The lattice parameter a and density of 9 crystals of space group I-42d that contain phosphorus were calculated with SIESTA at the LDA level and are collected in the table. The mean atomic mass is not a calculated result but follows from the formula. With LDA, volumes are generally slightly smaller than measured ones, so densities are slightly overestimated.

```
crystal   a (Å)  mean atomic mass (u)  density (g/cm³)
Ga2BiP   5.8637                  94.8             6.35
SiPbP2   6.6804                  74.3             5.74
Ga2SbP   5.7517                  73.0             5.14
CdSnP2   5.8496                  73.3             4.93
Ga2AsP   5.5299                  61.3             4.82
CdGeP2   5.6678                  61.7             4.71
ZnSnP2   5.5924                  61.5             4.65
ZnSiP2   5.3355                  38.9             3.48
NaPN2    4.9376                  20.5             3.21
```

At the top end, SiPbP2 reaches a lattice parameter a of 6.6804 Å, and at the bottom end NaPN2 has 4.9376 Å. In most cases a crystal with a larger lattice parameter a also has a higher mean atomic mass. Not every pair fits. SiPbP2 has a lattice parameter a of 6.6804 Å and Ga2BiP one of 5.8637 Å, yet the mean atomic mass of SiPbP2 (74.3 u) is lower than that of Ga2BiP (94.8 u). The series Ga2AsP 5.5299 Å, Ga2SbP 5.7517 Å, Ga2BiP 5.8637 Å changes one element down a group, and the lattice parameter a increases each time.